**Calculated lattice parameter a, band gap and density of crystals with the half-Heusler structure**

I used GPAW with r2SCAN+D3(BJ) to calculate the lattice parameter a, band gap and density of 7 crystals with the half-Heusler structure. The table collects the results. Unlike the other columns, the mean atomic mass comes from the formula, not from the calculations.

| crystal | a (Å) | mean atomic mass (u) | band gap (eV) | density (g/cm³) |
|---|---|---|---|---|
| CaAuBi | 6.8700 | 148.7 | 0.0 | 9.1 |
| CaAuSb | 6.7319 | 119.6 | 0.0 | 7.8 |
| LiZnAs | 5.8612 | 49.1 | 1.3 | 4.9 |
| LiCdN | 5.2973 | 44.5 | 0.0 | 6.0 |
| LiZnP | 5.6607 | 34.4 | 1.5 | 3.8 |
| LiZnN | 4.8419 | 28.8 | 1.1 | 5.1 |
| LiMgN | 4.9405 | 15.1 | 3.0 | 2.5 |

One element changes down its group in LiZnN 1.1 eV, LiZnP 1.5 eV, LiZnAs 1.3 eV, and the band gap follows no single direction. Where the band gap is larger, the density tends to be lower.